Elastic constant C12, basal-plane Drude plasma energy and c-axis product of resistivity and mean free path, computed for crystals of space group R-3m

Listed here are 15 crystals of space group R-3m with their elastic constant C12, basal-plane Drude plasma energy and c-axis product of resistivity and mean free path. The values come from calculations with r2SCAN, run in the unnamed code. Mean atomic masses in the table come directly from the formulas, not from the calculations.

```
crystal  mean atomic mass (u)  C12 (GPa)  basal-plane Drude plasma energy (eV)  c-axis product of resistivity and mean free path (×10⁻¹⁶ Ω m²)
Ti2AsC                   45.7        133                                  4.96                                                          68.031
Nb2Mo3                   94.7        163                                  7.07                                                           8.983
NbW4                    165.7        194                                  6.97                                                           9.136
HfNbSi2                  81.9         79                                  4.33                                                          16.443
Ta2Re3                  184.1        221                                  6.21                                                          10.158
Nb2W3                   147.5        183                                  6.57                                                          11.126
Ta2Mo3                  129.9        173                                  6.48                                                          11.271
Mg2Ni3B                  39.2         89                                  3.05                                                           7.664
Re2W3                   184.8        248                                  8.03                                                           7.668
AuPt                    196.0        168                                  7.35                                                          10.838
Ta2Nb3                  128.1        154                                  7.14                                                           6.067
In2SbP                   95.6         51                                  6.42                                                          14.305
TiTaGe2                  93.5         80                                  4.36                                                          13.316
ZrNbSi2                  60.1         77                                  4.01                                                          18.531
HfNbB2                   73.3        116                                  6.28                                                           9.739
```

Crystals with a higher mean atomic mass tend to have a higher elastic constant C12 as well. Compared with Ti2AsC, In2SbP has a higher mean atomic mass, 95.6 u against 45.7 u. Even so, its elastic constant C12 of 51 GPa is lower than that of Ti2AsC, 133 GPa. Also at odds with the tendency is AuPt relative to NbW4. Its mean atomic mass (196.0 u) is higher than that of NbW4 (165.7 u), and still its elastic constant C12 (168 GPa) is lower than the value for NbW4 (194 GPa). Averaged over the 3 crystals that contain tungsten, the elastic constant C12 is 208 GPa, against 125 GPa for the rest. Nb2Mo3 and TiTaGe2 have nearly the same mean atomic mass, 94.7 u and 93.5 u, but clearly different elastic constants C12, 163 GPa and 80 GPa.